Crystals of space group P3m1 and their maximum zone-centre phonon frequency without LO shift and elastic constant C33

Below you'll find the maximum zone-centre phonon frequency without LO shift and elastic constant C33 of 12 crystals of space group P3m1. Everything was calculated in MACE at the MACE-MPA-0+D3(BJ) level.

```json
[
  {"crystal": "CuAsPCl", "max. phonon at Γ, no LO shift (cm⁻¹)": 248.1, "C33 (GPa)": 46.1},
  {"crystal": "Zn5HgS6", "max. phonon at Γ, no LO shift (cm⁻¹)": 336.0, "C33 (GPa)": 139.0},
  {"crystal": "PtSnS4", "max. phonon at Γ, no LO shift (cm⁻¹)": 339.7, "C33 (GPa)": 57.1},
  {"crystal": "BiPTe2", "max. phonon at Γ, no LO shift (cm⁻¹)": 228.0, "C33 (GPa)": 53.0},
  {"crystal": "Zr2Hf3Se7S3", "max. phonon at Γ, no LO shift (cm⁻¹)": 313.9, "C33 (GPa)": 37.8},
  {"crystal": "YScAlN3", "max. phonon at Γ, no LO shift (cm⁻¹)": 667.5, "C33 (GPa)": 408.3},
  {"crystal": "ZrHf2Se5S", "max. phonon at Γ, no LO shift (cm⁻¹)": 303.0, "C33 (GPa)": 37.6},
  {"crystal": "Hf3PtSe5S3", "max. phonon at Γ, no LO shift (cm⁻¹)": 309.9, "C33 (GPa)": 52.6},
  {"crystal": "Mg2Zn4Te3Se3", "max. phonon at Γ, no LO shift (cm⁻¹)": 314.9, "C33 (GPa)": 91.0},
  {"crystal": "Ga8Te2Se3S3", "max. phonon at Γ, no LO shift (cm⁻¹)": 309.9, "C33 (GPa)": 54.7},
  {"crystal": "AlGa2N3", "max. phonon at Γ, no LO shift (cm⁻¹)": 757.6, "C33 (GPa)": 384.6},
  {"crystal": "LaScO3", "max. phonon at Γ, no LO shift (cm⁻¹)": 566.0, "C33 (GPa)": 146.2}
]
```

In most cases, a crystal with a higher elastic constant C33 also has a higher maximum zone-centre phonon frequency without LO shift. BiPTe2 and Zr2Hf3Se7S3 don't follow the trend. The elastic constant C33 of BiPTe2 is 53.0 GPa, that of Zr2Hf3Se7S3 37.8 GPa, yet BiPTe2 has the lower maximum zone-centre phonon frequency without LO shift: 228.0 cm⁻¹ against 313.9 cm⁻¹. Of all the crystals listed, AlGa2N3 comes out with the highest maximum zone-centre phonon frequency without LO shift, 757.6 cm⁻¹, while BiPTe2 has the lowest, 228.0 cm⁻¹.